The work function and density of states near the Fermi level shown here for 8 films with (010) faces are calculated values. GPAW was used, with r2SCAN as the method. All structures had been relaxed beforehand, with PBE.

| crystal | crystal structure | film | work function (eV) | DOS within 0.2 eV of the Fermi level (states/eV per atom) |
|---|---|---|---|---|
| TaVP2(010) | Imm2 | 4.9 Å | 4.8 | 0.84 |
| VMoH(010) | Cm | 4.7 Å | 3.9 | 0.83 |
| TiNbAl6(010) | C2/m | 5.8 Å | 4.4 | 0.71 |
| WMo(010) | Cmmm | 13.5 Å | 4.7 | 0.63 |
| Ga(010) | – | 12 Å, Ga at the surface | 4.6 | 0.56 |
| ZrTa2C3(010) | Pmmn | 4.6 Å | 3.1 | 0.32 |
| GaAlSb2(010) | Cm | 11.2 Å | 4.4 | 0.27 |
| MoP2(010) | Cmc2_1 | 11.2 Å | 4.9 | 0.22 |

Among the listed crystals, the work function is largest for MoP2(010), at 4.9 eV, and smallest for ZrTa2C3(010), at 3.1 eV. In this table, work function and density of states near the Fermi level do not appear to be related in any clear way.